# Computed minimum direct gaps, crystals of space group I-4m2

Entries: 17 crystals of space group I-4m2. Columns: minimum direct gaps, as calculated with HSE06 in VASP 6.6.1. Relaxation was done separately, with PBEsol, ahead of these calculations. Mean atomic mass comes from the formula alone, not from the calculations.

| crystal | minimum direct gap (eV) | mean atomic mass (u) |
|---|---|---|
| ZrSiO4 | 5.0 | 31 |
| TaAlO4 | 4.0 | 45 |
| ScAl2N3 | 3.7 | 23 |
| MgZn2SeS2 | 3.2 | 50 |
| Zn4CdS5 | 3.1 | 53 |
| Mg3Te2Se | 3.0 | 68 |
| Al2InN3 | 3.0 | 35 |
| Ga2InP3 | 2.2 | 58 |
| Al3SbAs2 | 2.0 | 59 |
| Ga2InN3 | 1.8 | 49 |
| GaIn2P3 | 1.7 | 65 |
| Al2InSbAs2 | 1.5 | 73 |
| AlIn2Sb3 | 1.0 | 104 |
| Cd2HgSe3 | 0.9 | 110 |
| AlIn2Sb2As | 0.8 | 96 |
| GaIn2As3 | 0.6 | 87 |
| In3Sb2As | 0.3 | 110 |

ZrSiO4 has the largest minimum direct gap (5.0 eV), In3Sb2As the smallest (0.3 eV). In most cases a larger minimum direct gap comes with a lower mean atomic mass. Not every pair follows this. For Mg3Te2Se the minimum direct gap is 3.0 eV, for Ga2InN3 it is 1.8 eV, yet the mean atomic mass of Mg3Te2Se, at 68 u, is higher than the 49 u of Ga2InN3. Crystals that contain indium, 9 in all, show a mean minimum direct gap of 1.4 eV. For the others the mean is 3.1 eV.